# Net spin moments per atom across crystals of space group Pnma

This page collects the calculated net spin moments per atom of 13 crystals of space group Pnma, obtained with r2SCAN in the unnamed plane-wave code. Structures come from an earlier relaxation with PBE. Mean atomic mass is fixed by the formula and is not a result of the calculations.

| crystal | mean atomic mass (u) | net moment per atom (μB) |
|---|---|---|
| NaFeAsO4 | 31.1 | 0.571 |
| FeB | 33.3 | 0.961 |
| MnCuAs | 64.5 | 1.387 |
| DyRuSi | 97.2 | 1.726 |
| LaCrO3 | 47.8 | 0.600 |
| FeHO2 | 22.2 | 0.000 |
| GdScO3 | 50.0 | 1.400 |
| YCrO3 | 37.8 | 0.600 |
| CrAs | 63.5 | 1.420 |
| Co2Si | 48.7 | 0.512 |
| Fe3C2 | 38.3 | 1.044 |
| LuCrO3 | 55.0 | 0.600 |
| MnHO2 | 22.0 | 0.000 |

The net spin moment per atom averages 0.539 μB among the 7 crystals that contain oxygen and 1.175 μB among the rest. In most cases, a crystal with a higher mean atomic mass also has a larger net spin moment per atom. Compare Co2Si and FeB: the mean atomic mass of Co2Si is higher (48.7 u against 33.3 u), but its net spin moment per atom is smaller (0.512 μB against 0.961 μB). LuCrO3 also deviates. Its mean atomic mass of 55.0 u is higher than the 38.3 u of Fe3C2, but its net spin moment per atom of 0.600 μB is smaller than the 1.044 μB of Fe3C2.